Below are the maximum zone-centre phonon frequency without LO shift and band gap of 11 crystals of space group P3m1. All values come from calculations with PBE in VASP.

\begin{tabular}{lrr}
\hline
crystal & max. phonon at Γ, no LO shift (cm⁻¹) & band gap (eV) \\
\hline
Ga3As2P & 341.5 & 0.506 \\
Al2GaAsN2 & 687.8 & 0.000 \\
HfTiSi2C4 & 801.3 & 1.016 \\
ZnCd2HgS4 & 306.8 & 0.615 \\
LiYSO & 485.1 & 2.234 \\
MnCdTe2 & 176.0 & 0.427 \\
Al5GaSb6 & 318.8 & 0.574 \\
MgZn2HgO4 & 557.4 & 0.000 \\
Pb2SbCl & 125.7 & 0.434 \\
Zn3HgTe2Se2 & 204.9 & 0.000 \\
InCuAgPd & 200.2 & 0.000 \\
\hline
\end{tabular}

In this table, the maximum zone-centre phonon frequency without LO shift and the band gap show no clear relation to each other. No crystal in the table has a maximum zone-centre phonon frequency without LO shift above that of HfTiSi2C4, which is 801.3 cm⁻¹, and none has one below that of Pb2SbCl, which is 125.7 cm⁻¹.